**Minimum direct gaps of crystals of space group Cm**

We used VASP with r2SCAN to calculate the minimum direct gaps of 10 crystals of space group Cm. The table shows what came out. We did not relax the structures in this step. They had already been relaxed with PBE. Only the mean atomic mass is not a calculated result here. It follows from the formula alone.

```
crystal     minimum direct gap (eV)  mean atomic mass (u)
ScAl2N3                         4.1                 23.49
ZrTi5N4O6                       2.0                 30.16
Sc2InBN4                        1.1                 33.95
Sc2AlIn3N6                      1.8                 45.45
YSc2In3N6                       1.9                 50.61
Ba3SrCl4O2                      3.9                 67.34
LiSbSe2                         0.2                 71.66
Ga5InAs5P                       0.5                 72.42
Ba3SrBr4O2                      3.8                 85.12
Ba3SrI4O2                       3.7                103.92
```

The largest minimum direct gap we found belongs to ScAl2N3, at 4.1 eV. The smallest belongs to LiSbSe2, at 0.2 eV. In this table we could not see any clear relation between the mean atomic mass and the minimum direct gap. The 3 crystals that contain barium have a mean minimum direct gap of 3.8 eV, compared with 1.7 eV for the others. In Ba3SrCl4O2 3.9 eV, Ba3SrBr4O2 3.8 eV, Ba3SrI4O2 3.7 eV, only one element is replaced, each time by the one below it in the same group, and the minimum direct gap keeps falling.